Crystals that contain nitrogen: effective electron masses

This section collects effective electron masses for 9 crystals that contain nitrogen. The values are results of PBE calculations carried out with CP2K 2026.2. The crystal structures used here had been relaxed beforehand with PBEsol. Unlike the other columns, the mean atomic mass is taken from the formula and not from the calculations.

```
crystal           electron mass (mₑ)  mean atomic mass (u)
Y5GaN6 (P-6m2)                 0.360                    50
YSc2In2N5 (R-3m)               0.351                    48
Si2PbN4 (P2_1/m)               0.425                    46
SiGeSnN4 (Pm)                  0.287                    39
Ga3AlN4 (Amm2)                 0.198                    37
Ge2SiN4 (Cc)                   0.305                    33
Sc5GaN6 (C2/m)                 0.271                    32
GaAlN2 (R3m)                   0.226                    31
YAl4GaN6 (Cm)                  0.271                    29
```

There is a general tendency for the mean atomic mass to be higher in crystals whose effective electron mass is larger. Against this trend, YAl4GaN6 has a larger effective electron mass than Ga3AlN4 (0.271 mₑ versus 0.198 mₑ), and still the mean atomic mass of YAl4GaN6 is lower: 29 u against 37 u.